### Effective hole mass and density of crystals that contain nitrogen

This table holds calculated effective hole mass and density of 19 crystals that contain nitrogen. Method: PBEsol, program: VASP.

```
crystal            hole mass (mₑ)  density (g/cm³)
Li9P2N (R-3m)                0.93            1.177
ScAl3N4 (C2/m)               0.49            3.553
CuAg2Se3C3N3 (Cm)            0.51            3.648
Sc7GaN8 (P-6m2)              0.31            3.982
YSc4Al3N8 (Pm)               0.40            4.526
NaSbN2 (I-42d)               0.49            4.631
GaAlN2 (Pmn2_1)              0.61            4.745
Sc3Al2InN6 (C2)              0.50            5.112
Y7GaN8 (P-6m2)               0.32            5.161
Al2GaInN4 (P-6m2)            0.59            5.279
ScGa4BN6 (P3m1)              0.71            5.290
Sc4AlGa3N8 (Cm)              0.60            5.384
YAlIn2N4 (I-4)               2.19            5.717
AlGaIn4N6 (P3)               0.20            6.404
YSc2In2N5 (R-3m)             0.41            6.436
In5B3N8 (Cmm2)               0.19            6.661
LaMg2TaN4 (I-4m2)            0.57            6.958
Ta3NbN4O4 (Cm)               1.08            7.801
Hf3Sn3N8 (R-3m)              0.90            9.066
```

Effective hole mass ranges from 0.19 mₑ for In5B3N8 to 2.19 mₑ for YAlIn2N4. No clear trend links the density to the effective hole mass in these crystals.